The following table gives calculated values of longitudinal speed of sound, Poisson's ratio and transverse speed of sound for 13 crystals of space group P3m1 that contain oxygen. All calculations used MACE-MPA-0 and were run in MACE 0.3.16.

```
crystal     longitudinal speed of sound (km/s)  Poisson's ratio  transverse speed of sound (km/s)
CaTiSO2                                    6.7           0.3411                              3.29
CaTiSeO2                                   6.0           0.3294                              3.02
MgZn5O6                                    6.1           0.3560                              2.87
MgZn2Cd3O6                                 5.5           0.3465                              2.64
Hf2SnPb3O9                                 4.8           0.2870                              2.62
MgCuO2                                     6.2           0.3931                              2.61
Zn3CuO4                                    5.6           0.3881                              2.38
SrZrCO                                     5.3           0.3848                              2.27
CaTiTeO2                                   4.8           0.3524                              2.27
Zn2CdO3                                    5.1           0.3777                              2.25
NaCu4SO3                                   4.2           0.3817                              1.82
Zn3HgO4                                    4.4           0.4065                              1.76
CdCu5O6                                    4.8           0.4398                              1.57
```

- Of all entries, CdCu5O6 has the highest Poisson's ratio (0.4398) and Hf2SnPb3O9 the lowest (0.2870).
- Crystals with a higher transverse speed of sound tend to have a lower Poisson's ratio.
- Compare MgCuO2 and Zn2CdO3: the transverse speed of sound is 2.61 km/s for MgCuO2 and 2.25 km/s for Zn2CdO3, so MgCuO2 has the higher transverse speed of sound. Its Poisson's ratio, however, is higher: 0.3931 against 0.3777.